# Computed effective electron mass and band gap of crystals of space group R3

Below are the effective electron mass and band gap of 7 crystals of space group R3. These were computed, not measured. We used AM05 as run in Quantum ESPRESSO. A prior relaxation with PBEsol supplied the crystal structures. No calculation was needed for the mean atomic mass. The formula fixed it.

| crystal | electron mass (mₑ) | mean atomic mass (u) | band gap (eV) |
|---|---|---|---|
| Na2TaNbO6 | 0.6 | 42 | 2.62 |
| Y2GaInO6 | 0.3 | 46 | 2.84 |
| Al2GaInO6 | 0.3 | 33 | 3.13 |
| Sc2GaInO6 | 0.4 | 37 | 3.27 |
| Mg2TiGeO6 | 1.4 | 27 | 3.32 |
| NaLiTa2O6 | 2.4 | 49 | 4.57 |
| KLiTa2O6 | 2.7 | 50 | 4.59 |

- The 3 crystals that contain indium had a mean effective electron mass of 0.3 mₑ. The others averaged 1.8 mₑ.
- We saw a tendency in the table. Where the effective electron mass was larger, the band gap was mostly larger too.
- Na2TaNbO6 went against this. Its effective electron mass was larger than that of Al2GaInO6 (0.6 mₑ against 0.3 mₑ). Yet its band gap was smaller: 2.62 eV against 3.13 eV.